### Maximum shift of a host atom, defect formation energy and outward shift of the neighbours for a set of point defects in crystals that contain gallium

Below are the maximum shift of a host atom, defect formation energy and outward shift of the neighbours of 18 point defects in crystals that contain gallium. The values come from PET-MAD-S 1.6 calculations done in UPET 0.3.1, not from measurement.

```json
[
  {"crystal": "Ga2PN", "crystal structure": "P3m1", "defect": "N vacancy, cell of 35 atoms", "max. shift of a host atom (Å)": 0.541, "defect formation energy (eV)": 1.97, "mean outward shift of neighbours (Å)": 0.031},
  {"crystal": "Al2GaAs2P", "crystal structure": "P3m1", "defect": "Ga vacancy, cell of 23 atoms", "max. shift of a host atom (Å)": 0.199, "defect formation energy (eV)": 3.80, "mean outward shift of neighbours (Å)": -0.058},
  {"crystal": "Zr2GaBiTe2", "crystal structure": "P-4m2", "defect": "Ga vacancy, cell of 23 atoms", "max. shift of a host atom (Å)": 0.151, "defect formation energy (eV)": 0.09, "mean outward shift of neighbours (Å)": -0.019},
  {"crystal": "Ga5BAs6", "crystal structure": "Pmm2", "defect": "Ga vacancy (site 1 of 3), cell of 23 atoms", "max. shift of a host atom (Å)": 0.331, "defect formation energy (eV)": 3.38, "mean outward shift of neighbours (Å)": -0.168},
  {"crystal": "Al3Ga3As2P4", "crystal structure": "Pmm2", "defect": "As-on-Al antisite (site 1 of 3), cell of 24 atoms", "max. shift of a host atom (Å)": 0.131, "defect formation energy (eV)": 2.88, "mean outward shift of neighbours (Å)": 0.113},
  {"crystal": "Mg6GaSb", "crystal structure": "Pmm2", "defect": "Mg-on-Sb antisite, cell of 32 atoms", "max. shift of a host atom (Å)": 0.096, "defect formation energy (eV)": 0.43, "mean outward shift of neighbours (Å)": -0.043},
  {"crystal": "AlGa2As3", "crystal structure": "P3m1", "defect": "Al-on-Ga antisite (site 2 of 4), cell of 36 atoms", "max. shift of a host atom (Å)": 0.004, "defect formation energy (eV)": -0.34, "mean outward shift of neighbours (Å)": -0.003},
  {"crystal": "Ti6GaPb", "crystal structure": "P-6m2", "defect": "Pb-on-Ti antisite (site 2 of 2), cell of 24 atoms", "max. shift of a host atom (Å)": 0.159, "defect formation energy (eV)": 1.25, "mean outward shift of neighbours (Å)": 0.057},
  {"crystal": "AlGaIn4P6", "crystal structure": "Cm", "defect": "Ga-on-In antisite (site 2 of 4), cell of 36 atoms", "max. shift of a host atom (Å)": 0.155, "defect formation energy (eV)": -0.22, "mean outward shift of neighbours (Å)": -0.141},
  {"crystal": "AlGa3Sb4", "crystal structure": "Cm", "defect": "Al-on-Ga antisite (site 4 of 4), cell of 32 atoms", "max. shift of a host atom (Å)": 0.007, "defect formation energy (eV)": -0.05, "mean outward shift of neighbours (Å)": 0.005},
  {"crystal": "LuMgGa3In3", "crystal structure": "P-4m2", "defect": "Mg-on-Lu antisite, cell of 32 atoms", "max. shift of a host atom (Å)": 0.044, "defect formation energy (eV)": 1.52, "mean outward shift of neighbours (Å)": -0.029},
  {"crystal": "GaInAsN", "crystal structure": "R3m", "defect": "In-on-As antisite, cell of 28 atoms", "max. shift of a host atom (Å)": 0.211, "defect formation energy (eV)": 2.74, "mean outward shift of neighbours (Å)": 0.116},
  {"crystal": "AlGa4Sb4P", "crystal structure": "Cm", "defect": "Sb vacancy (site 3 of 4), cell of 29 atoms", "max. shift of a host atom (Å)": 0.739, "defect formation energy (eV)": 3.19, "mean outward shift of neighbours (Å)": -0.053},
  {"crystal": "Ga2SbAs", "crystal structure": "P3m1", "defect": "As vacancy, cell of 35 atoms", "max. shift of a host atom (Å)": 2.681, "defect formation energy (eV)": 2.94, "mean outward shift of neighbours (Å)": -0.677},
  {"crystal": "GaTe", "crystal structure": "–", "defect": "Te-on-Ga antisite, sheet, cell of 36 atoms", "max. shift of a host atom (Å)": 0.782, "defect formation energy (eV)": 1.47, "mean outward shift of neighbours (Å)": 0.304},
  {"crystal": "GaAlP2", "crystal structure": "P-4m2", "defect": "Al-on-Ga antisite, cell of 32 atoms", "max. shift of a host atom (Å)": 0.003, "defect formation energy (eV)": -0.44, "mean outward shift of neighbours (Å)": 0.002},
  {"crystal": "AlGa2Sb3", "crystal structure": "Imm2", "defect": "Sb vacancy (next to 1 Al and 3 Ga), cell of 29 atoms", "max. shift of a host atom (Å)": 0.599, "defect formation energy (eV)": 3.51, "mean outward shift of neighbours (Å)": -0.242},
  {"crystal": "Al2Ga9InN12", "crystal structure": "Cm", "defect": "Al-on-Ga antisite (site 4 of 6), cell of 24 atoms", "max. shift of a host atom (Å)": 0.056, "defect formation energy (eV)": -1.87, "mean outward shift of neighbours (Å)": -0.050}
]
```

The maximum shift of a host atom ranges from 0.003 Å for the Al-on-Ga antisite in GaAlP2 to 2.681 Å for the As vacancy in Ga2SbAs. The defect formation energy and the maximum shift of a host atom broadly follow each other in this table: where one is higher, the other is mostly larger. Against the tendency, the maximum shift of a host atom of the Ga vacancy in Al2GaAs2P is smaller than that of the Te-on-Ga antisite in GaTe (0.199 Å against 0.782 Å), even though the Ga vacancy in Al2GaAs2P has the higher defect formation energy (3.80 eV against 1.47 eV). Likewise, the Mg-on-Lu antisite in LuMgGa3In3 has a higher defect formation energy than the Ga-on-In antisite in AlGaIn4P6, at 1.52 eV compared with -0.22 eV, and still its maximum shift of a host atom is smaller, with 0.044 Å for the Mg-on-Lu antisite in LuMgGa3In3 against 0.155 Å for the Ga-on-In antisite in AlGaIn4P6. The 5 crystals that contain antimony have a mean maximum shift of a host atom of 0.824 Å, the others one of 0.213 Å. All defects here are neutral. Their energies refer to atoms exchanged with the pure elements.